The table below lists the band gaps of 13 crystals of space group I-4m2 that contain germanium, as calculated with LDA in the unnamed code. The mean atomic mass is not a result of the calculations. It follows directly from the chemical formula.

| crystal | band gap (eV) | mean atomic mass (u) |
|---|---|---|
| CaCoNiGe2 | 0.00 | 60.6 |
| Si3GeC2 | 0.00 | 30.2 |
| GeSn3C2 | 0.00 | 75.5 |
| Si2Ge3C | 0.00 | 47.7 |
| GeSn | 0.00 | 95.7 |
| YNbSiGeSe8 | 0.00 | 76.2 |
| YNbSiGeS8 | 0.53 | 44.9 |
| LaNbGe2O8 | 2.53 | 42.1 |
| LaNbSiGeO8 | 2.56 | 38.4 |
| YNbSiGeO8 | 3.02 | 34.2 |
| LuNbSiGeO8 | 3.07 | 41.4 |
| ScNbSiGeO8 | 3.23 | 30.5 |
| NbAlSiGeO8 | 3.43 | 29.0 |

In the series YNbSiGeO8 3.02 eV, YNbSiGeS8 0.53 eV, YNbSiGeSe8 0.00 eV, only one element changes, moving down its group, and the band gap falls at each step. On the whole, the mean atomic mass is lower where the band gap is larger, though the tendency is not without exceptions.

Compare LaNbGe2O8 with Si3GeC2. The band gap of LaNbGe2O8 is 2.53 eV, that of Si3GeC2 0.00 eV, and yet the mean atomic mass of LaNbGe2O8 (42.1 u) is higher than that of Si3GeC2 (30.2 u). The mean band gap is 2.97 eV for the 6 crystals that contain oxygen and 0.08 eV for the rest of the table.